**Computed lattice parameter a, elastic constant C44 and shear modulus for crystals with the Heusler structure**

Calculated values of lattice parameter a, elastic constant C44 and shear modulus are given below for 13 crystals with the Heusler structure. All calculations were performed with PET-OMat-S in UPET.

```
crystal,a (Å),C44 (GPa),shear modulus (GPa)
In2NiAg,6.6154,20.59,16
Li2LaPb,7.1321,21.45,25
Ti2RuMo,6.2400,42.27,57
LiMgPd2,6.1947,49.09,35
In2CoCu,6.3606,49.62,26
MgAlAg2,6.5151,50.86,26
VNi2Sn,6.0401,56.61,18
MnRh2Si,5.9761,75.93,27
AlNi2Mo,5.9049,85.93,29
Mn2FeSn,6.1517,89.80,30
Al2CuRh,5.9930,92.58,51
LiAl2Ir,6.0368,107.03,61
AlCo2Ru,5.8416,131.21,57
```

Of the listed crystals, Li2LaPb has the largest lattice parameter a, at 7.1321 Å, and AlCo2Ru the smallest, at 5.8416 Å. Where the lattice parameter a is larger, the elastic constant C44 is usually lower. An exception is seen for LiAl2Ir and AlNi2Mo: LiAl2Ir has the larger lattice parameter a of the two (6.0368 Å against 5.9049 Å), yet its elastic constant C44 is higher (107.03 GPa against 85.93 GPa). For VNi2Sn and LiAl2Ir, the values of lattice parameter a lie close together (6.0401 Å, 6.0368 Å), whereas those of elastic constant C44 do not (56.61 GPa, 107.03 GPa).